### Results for point defects in crystals that contain selenium: distance to the site's neighbours, change in volume per atom and density of states near the Fermi level

This table covers 14 point defects in crystals that contain selenium. For each it gives distance to the site's neighbours, change in volume per atom and density of states near the Fermi level, as calculated with r2SCAN+rVV10 using the unnamed code.

```
crystal      crystal structure                      defect  mean distance to neighbours (Å)  change in volume (%)  DOS within 0.4 eV of the Fermi level (states/eV per atom)
NbWTe2Se2                P-6m2                      25% Sb                           2.9668                −1.399                                                       0.39
Hf3WSe8                   Pmm2  As-doped, cell of 24 atoms                           2.6195                −1.283                                                       0.37
TiSnSe                    P3m1                      25% In                           3.2389                −0.765                                                       0.61
WMoTe2Se2                   Pm                      25% Sb                           2.7759                −0.747                                                       0.35
PdSe2                     Pa-3  As-doped, cell of 24 atoms                           2.5062                −0.466                                                       0.52
TiSe2                CdI2 type  Mn-doped, cell of 27 atoms                           2.4990                −0.100                                                       0.30
HfTaSeS3                  P3m1   Y-doped, cell of 24 atoms                           2.6378                 0.099                                                       0.34
NbWSe4                   P-6m2  Ta-doped, cell of 24 atoms                           2.5762                 0.104                                                       0.36
VWTe2Se2                 P-6m2  Sb-doped, cell of 24 atoms                           2.7468                 0.184                                                       0.28
Cd2SeS                  P4/nmm  As-doped, cell of 32 atoms                           2.7762                 0.615                                                       0.25
Ti4Te3Se3S2               P3m1                    6.25% Sb                           2.7359                 1.346                                                       0.48
TaWSe2S2                  P3m1  Sb-doped, cell of 24 atoms                           2.7611                 1.584                                                       0.54
PtSe2                CdI2 type  Ta-doped, cell of 54 atoms                           2.6082                 2.082                                                       0.26
PtSeS                     C2/m                    8.33% Sb                           2.6231                 2.607                                                       0.14
```

No clear link between distance to the site's neighbours and density of states near the Fermi level appears in these data. At 3.2389 Å, the distance to the site's neighbours of TiSnSe with 25% In is the largest here. The distance to the site's neighbours of Mn-doped TiSe2, 2.4990 Å, is the smallest. As-doped Hf3WSe8 and PtSeS with 8.33% Sb nearly match in distance to the site's neighbours, at 2.6195 Å and 2.6231 Å. They differ clearly in density of states near the Fermi level, at 0.37 states/eV per atom and 0.14 states/eV per atom.